Below are 10 crystals of space group P4/mmm with their elastic constant C11, basal-plane product of resistivity and mean free path and minimum optical phonon frequency, calculated with r2SCAN using the unnamed code.

```
crystal   C11 (GPa)  basal-plane product of resistivity and mean free path (×10⁻¹⁶ Ω m²)  min. optical phonon at Γ (cm⁻¹)
ZrTaGe2      220.93                                                               15.096                             80.6
ZrTaAl2      258.46                                                               11.337                            103.6
TaAl2Rh      274.12                                                                9.911                            110.8
HfTiB2       282.96                                                                6.692                            172.5
Cu2AgIr      325.70                                                                7.726                             29.3
NbAlCo2      333.46                                                                7.739                            167.2
VWSi4        353.23                                                               16.158                            198.9
Ta2PtW       371.86                                                               10.091                             42.8
Ta3AlRu2     420.83                                                               10.641                             74.3
TaAl2Ru3     442.01                                                               14.861                             95.5
```

The range of minimum optical phonon frequency runs from 29.3 cm⁻¹ for Cu2AgIr up to 198.9 cm⁻¹ for VWSi4. The minimum optical phonon frequency and the elastic constant C11 show no clear relation in this table. The mean minimum optical phonon frequency is 84.6 cm⁻¹ among the 6 crystals that contain tantalum and 142.0 cm⁻¹ among the others.